The table lists 16 sheets that contain selenium with their minimum direct gap and energy above the bulk. Every value comes from my rev-vdW-DF2 calculations in VASP.

| crystal | form | minimum direct gap (eV) | energy above the bulk (J/m²) |
|---|---|---|---|
| HfSn2SeS5 | single layer | 1.2 | 0.3 |
| AgBiP2Se6 | single layer | 1.4 | 0.3 |
| CdSnTeSe | single layer | 0.3 | 0.3 |
| Ti2Tl2AsPSe10 | 2 layers | 0.9 | 0.3 |
| GeSnSe2S2 | 2 layers | 0.3 | 0.3 |
| PtSnSe4 | 3 layers | 0.6 | 0.3 |
| GaTlTeSe | single layer | 1.2 | 0.3 |
| Hf4Se3S5 | single layer | 0.8 | 0.3 |
| HfSe2 | 2 layers | 1.4 | 0.3 |
| ZrSe2 | 2 layers | 1.0 | 0.3 |
| InSbTe2Se | 2 layers | 0.3 | 0.4 |
| Mo2Te3Se | single layer | 1.2 | 0.4 |
| Pt4Se7S | single layer | 1.5 | 0.4 |
| SnBi2Te2Se2 | single layer | 0.4 | 0.5 |
| Pd2TeSe3 | single layer | 1.4 | 0.5 |
| GeSn3Se4 | single layer | 0.7 | 0.5 |

Among the 6 crystals that contain tin, the mean minimum direct gap is 0.6 eV, compared with 1.1 eV for the remaining ones. I can't find any clear relation between energy above the bulk and minimum direct gap in this table.